The table below lists the defect formation energy and outward shift of the neighbours of 11 point defects in crystals that contain lanthanum, calculated with PET-OMat-S in UPET.

| crystal | crystal structure | defect | defect formation energy (eV) | mean outward shift of neighbours (Å) |
|---|---|---|---|---|
| LaCu2Ge2 | I4/mmm | Ge vacancy, cell of 24 atoms | 1.93 | -0.2 |
| LaTi3Si4 | Pm | Si vacancy (site 2 of 4), cell of 31 atoms | 0.96 | -0.1 |
| CaLaSn | P6_3/mmc | La vacancy, cell of 35 atoms | 0.65 | -0.1 |
| LaMgGa | P-62m | La vacancy, cell of 26 atoms | 2.70 | 0.0 |
| LaPd5 | P6/mmm | La vacancy, cell of 35 atoms | 2.14 | 0.0 |
| La3InN | Pm-3m | In vacancy, cell of 39 atoms | 2.83 | 0.0 |
| La2MgZn3Al4 | P-4m2 | Mg-on-Al antisite (site 2 of 3), cell of 30 atoms | 0.46 | 0.1 |
| LaScH4 | R-3m | La vacancy, cell of 23 atoms | 2.79 | 0.1 |
| Ba2LaSbO6 | R-3 | Sb vacancy, cell of 39 atoms | 12.19 | 0.2 |
| LaNiBi | half-Heusler | Bi vacancy, cell of 23 atoms | 3.03 | 0.2 |
| LaCuSeO | P4/nmm | La vacancy, cell of 31 atoms | 7.94 | 0.2 |

In terms of defect formation energy, the extremes are the Sb vacancy in Ba2LaSbO6 (12.19 eV) and the Mg-on-Al antisite in La2MgZn3Al4 (0.46 eV). As a rule, though not in every case, the defect formation energy is higher where the outward shift of the neighbours is larger. The Mg-on-Al antisite in La2MgZn3Al4 and the Ge vacancy in LaCu2Ge2 go against this tendency. The Mg-on-Al antisite in La2MgZn3Al4 has the larger outward shift of the neighbours (0.1 Å against -0.2 Å), yet its defect formation energy is lower (0.46 eV against 1.93 eV). Defect energies are given for neutral defects, with atoms exchanged with the pure elements.